**Comparing density, mean nearest-neighbour distance and formation energy in crystals that contain aluminium**

The table below collects the density, mean nearest-neighbour distance and formation energy for 11 crystals that contain aluminium, computed with MACE-MPA-0 in MACE. Some of these crystals exist only on paper, and calculations of this kind cannot tell whether all of them can be made.

```
crystal    structure  density (g/cm³)  mean nearest-neighbour distance (Å)  formation energy (eV/atom)
SrAl2B2S7        R32            1.995                                 2.00                       -0.88
AlBN2         Pmc2_1            3.385                                 1.66                       -1.10
ZrAl3         I4/mmm            4.158                                 2.83                       -0.48
AlGaInSb3      P-4m2            5.019                                 2.72                       -0.14
NbAlO4        P2_1/c            5.269                                 1.91                       -2.72
AlGaAu2S4        I-4            5.971                                 2.35                       -0.48
TiAl4W         F-43m            6.213                                 2.67                       -0.11
TiAlCoNi        P4mm            6.317                                 2.51                       -0.54
AlCo6Cu       P4/mmm            8.144                                 2.50                       -0.03
AlCu5Hg2      I4/mmm           10.563                                 2.60                        0.04
AlRe3           R-3m           16.693                                 2.65                        0.09
```

Of all the crystals here, AlRe3 gives the highest density, 16.693 g/cm³, and SrAl2B2S7 the lowest density, 1.995 g/cm³. On the whole, density and formation energy go up together, in the sense that crystals whose density is higher mostly have a higher formation energy. One exception is TiAlCoNi against AlGaInSb3: TiAlCoNi has the higher density (6.317 g/cm³ against 5.019 g/cm³), yet its formation energy is lower, -0.54 eV/atom against -0.14 eV/atom.